### Films with (11-20) faces: surface energy, ionisation energy and minimum direct gap

Here you will find 10 films with (11-20) faces, each with its surface energy, ionisation energy and minimum direct gap. None of these values are measured. They come from PBE calculations run in CP2K 2026.2.

| crystal | crystal structure | film | surface energy (J/m²) | ionisation energy (eV) | minimum direct gap (eV) |
|---|---|---|---|---|---|
| InN(11-20) | wurtzite | 5.4 Å | 1.312 | 5.238 | 0.39 |
| Al3Sb2As(11-20) | P3m1 | 4.3 Å | 0.454 | 5.427 | 1.76 |
| ScAlN2(11-20) | P3m1 | 8.3 Å | 1.404 | 4.214 | 2.22 |
| KYS2(11-20) | R-3m | 6.1 Å | 0.754 | 4.274 | 1.79 |
| YBiO3(11-20) | P3m1 | 5.6 Å | 0.685 | 4.252 | 2.27 |
| MgPbSeS(11-20) | R3m | 6.1 Å | 0.539 | 4.513 | 0.80 |
| LuF3(11-20) | P-3m1 | 5.8 Å | 0.440 | 7.686 | 6.18 |
| Zn2TeSe(11-20) | R3m | 8.4 Å | 0.219 | 5.386 | 1.75 |
| Cd5Te4Se(11-20) | R3m | 4.6 Å | 0.163 | 5.431 | 1.97 |
| AlGa2In2As5(11-20) | R3m | 8.4 Å | 0.467 | 5.037 | 1.08 |

- Across the table, a higher surface energy tends to go with a lower ionisation energy.
- Compare InN(11-20) with YBiO3(11-20). Although InN(11-20) has the higher surface energy (1.312 J/m², against 0.685 J/m²), its ionisation energy of 5.238 eV is higher than the 4.252 eV of YBiO3(11-20).
- The ionisation energy ranges from 4.214 eV for ScAlN2(11-20) to 7.686 eV for LuF3(11-20).